Calculated formation energy, volume per atom and minimum direct gap of crystals that contain aluminium

Calculations with PBE in the unnamed plane-wave code were performed for 8 crystals that contain aluminium, and the resulting formation energy, volume per atom and minimum direct gap are collected in the table below. It should be noted that the mean atomic mass is taken from the formula rather than from the calculations.

| crystal | structure | formation energy (eV/atom) | volume per atom (Å³) | minimum direct gap (eV) | mean atomic mass (u) |
|---|---|---|---|---|---|
| YAl6InO12 | P1 | -2.7867 | 11.099 | 3.645 | 28 |
| LuYAl6O12 | P1 | -3.0176 | 11.229 | 3.976 | 31 |
| GaAlN2 | Cm | -0.9051 | 11.197 | 2.757 | 31 |
| AlIn2BN4 | I-4 | -0.3714 | 11.408 | 1.396 | 40 |
| La2Y2Al2O9 | P3m1 | -2.9262 | 13.311 | 1.953 | 44 |
| Al7As6P | R3m | -0.5070 | 23.104 | 1.857 | 48 |
| Al2HgS4 | P-42m | -0.8178 | 23.234 | 1.565 | 55 |
| AlInAsP | P-4m2 | -0.3766 | 24.867 | 0.854 | 62 |

- As a rule, the crystals with the higher mean atomic mass are also those with the larger volume per atom.
- Of the crystals listed, AlInAsP has the largest volume per atom, at 24.867 Å³, and YAl6InO12 the smallest, at 11.099 Å³.
- Averaged over the 3 crystals that contain oxygen, the volume per atom is 11.880 Å³, and averaged over the others, 18.762 Å³.